For 19 films that contain aluminium, the electron affinity, ionisation energy and band gap listed in the table are results of calculations carried out with VASP 6.6.1 at the r2SCAN level. Structural relaxation preceded the calculations and was performed with PBE.

| crystal | crystal structure | film | electron affinity (eV) | ionisation energy (eV) | band gap (eV) |
|---|---|---|---|---|---|
| ScAlO3(001) | Pnma | 5.0 Å | 2.6 | 6.3 | 3.697 |
| Al4GaP5(100) | I-4m2 | 3.9 Å | 3.7 | 6.2 | 2.533 |
| Al4GeO8(001) | C2/m | 22.9 Å | 4.4 | 6.9 | 2.522 |
| Al2GaB3P3N3(10-10) | P31m | 9.6 Å | 3.3 | 5.2 | 1.894 |
| AlGa2In2P5(11-20) | R3m | 8.0 Å | 4.0 | 5.7 | 1.675 |
| AlIn2Sb2As(11-20) | P3m1 | 4.5 Å | 3.7 | 5.3 | 1.589 |
| VAlO4(100) | I-4m2 | 7.4 Å | 6.8 | 8.4 | 1.572 |
| ScAlN2(11-20) | – | 9 Å, Al at the surface | 2.6 | 3.9 | 1.365 |
| Al3AsP2(11-20) | P3m1 | 9.9 Å | 4.6 | 5.8 | 1.244 |
| Al4AsP3(11-20) | R3m | 9.8 Å | 4.6 | 5.8 | 1.244 |
| Sc2AlN3(001) | I4/mmm | 6.5 Å | 1.9 | 3.1 | 1.197 |
| Al3GaAs3P(11-20) | R3m | 10.0 Å | 4.4 | 5.6 | 1.166 |
| AlGa2SbAs2(100) | I-4m2 | 8.4 Å | 4.0 | 5.0 | 1.056 |
| Al4Bi2SbP(11-20) | P3m1 | 10.8 Å | 3.8 | 4.8 | 1.010 |
| AlGa2In3N6(10-10) | P31m | 5.1 Å | 4.5 | 5.4 | 0.860 |
| AlSb(110) | zinc blende | 11.0 Å | 4.3 | 5.1 | 0.803 |
| Sc3Al2InN6(11-20) | – | 9 Å, In at the surface | 3.2 | 3.9 | 0.675 |
| YAl2N3(10-10) | P-3m1 | 13.4 Å | 1.7 | 2.2 | 0.554 |
| Al2Ga2InSb5(11-20) | R3m | 6.7 Å | 4.6 | 4.9 | 0.314 |

The data suggest that the band gap is generally larger in crystals whose ionisation energy is higher. One departure from the trend concerns AlGa2In3N6(10-10) and ScAlN2(11-20). Although the ionisation energy of AlGa2In3N6(10-10) is higher, at 5.4 eV compared with 3.9 eV, its band gap is smaller, 0.860 eV against 1.365 eV. YAl2N3(10-10) has the lowest ionisation energy in the table, 2.2 eV, whereas that of VAlO4(100), 8.4 eV, is the highest.